I ran r2SCAN+D3(BJ)-ATM calculations in the unnamed plane-wave code for 7 crystals of space group R3c, and the table gives the resulting lattice parameter c and maximum zone-centre phonon frequency without LO shift.

```
crystal   c (Å)  max. phonon at Γ, no LO shift (cm⁻¹)
ScAlO3   13.108                                727.13
LiNbS3   16.941                                456.35
ZnSnO3   13.987                                706.33
LiTaS3   16.734                                468.23
LiTaSe3  17.520                                309.94
ScInO3   14.423                                642.83
LiTaO3   13.773                                921.07
```

There was a general tendency for a larger lattice parameter c to go with a lower maximum zone-centre phonon frequency without LO shift. This did not hold for LiTaO3 compared with ScAlO3. With a larger lattice parameter c of 13.773 Å against 13.108 Å, LiTaO3 still had a higher maximum zone-centre phonon frequency without LO shift, 921.07 cm⁻¹ against 727.13 cm⁻¹. The smallest lattice parameter c belonged to ScAlO3 (13.108 Å) and the largest lattice parameter c to LiTaSe3 (17.520 Å).